I used MACE with MACE-MPA-0 to calculate the elastic constant C12, mean nearest-neighbour distance, formation energy and density of the 12 crystals of three elements in this table.

<table>
<tr><th>crystal</th><th>C12 (GPa)</th><th>mean nearest-neighbour distance (Å)</th><th>formation energy (eV/atom)</th><th>density (g/cm³)</th></tr>
<tr><td>V3Cu3Sn2 (P-6m2)</td><td>96</td><td>2.59</td><td>0.05</td><td>7.946</td></tr>
<tr><td>MnCoNi2 (R3m)</td><td>131</td><td>2.44</td><td>0.03</td><td>8.219</td></tr>
<tr><td>Cu4SnAs (P4mm)</td><td>74</td><td>2.58</td><td>0.03</td><td>8.058</td></tr>
<tr><td>FePtSe2 (P-3m1)</td><td>63</td><td>2.57</td><td>-0.05</td><td>9.721</td></tr>
<tr><td>NaSnP (P4/nmm)</td><td>47</td><td>2.79</td><td>-0.06</td><td>3.453</td></tr>
<tr><td>Zn8Ag7Au (Pm-3m)</td><td>88</td><td>2.75</td><td>-0.07</td><td>9.519</td></tr>
<tr><td>In3Sb2P (I-4m2)</td><td>25</td><td>2.74</td><td>-0.13</td><td>5.248</td></tr>
<tr><td>Ge4TeSe3 (R3m)</td><td>23</td><td>2.69</td><td>-0.18</td><td>5.428</td></tr>
<tr><td>Mn2Co3Pt3 (P-4m2)</td><td>172</td><td>2.62</td><td>-0.20</td><td>13.409</td></tr>
<tr><td>GdNi3B (Pm-3m)</td><td>78</td><td>2.19</td><td>-0.38</td><td>8.681</td></tr>
<tr><td>Al3CuPt4 (P3m1)</td><td>132</td><td>2.55</td><td>-0.60</td><td>12.919</td></tr>
<tr><td>ScAuS2 (R-3m)</td><td>36</td><td>2.38</td><td>-1.22</td><td>5.519</td></tr>
</table>

Sorting by density roughly sorts by elastic constant C12 too, since higher densities tend to come with higher elastic constants C12. FePtSe2 and V3Cu3Sn2 go against this. FePtSe2 has the higher density of the two, 9.721 g/cm³ compared with 7.946 g/cm³, but its elastic constant C12, 63 GPa, is lower than the 96 GPa of V3Cu3Sn2.

Zn8Ag7Au and MnCoNi2 also go against the trend: Zn8Ag7Au has the higher density (9.519 g/cm³ against 8.219 g/cm³), yet its elastic constant C12 is lower, 88 GPa against 131 GPa for MnCoNi2. The elastic constant C12 ranges from 23 GPa for Ge4TeSe3 to 172 GPa for Mn2Co3Pt3.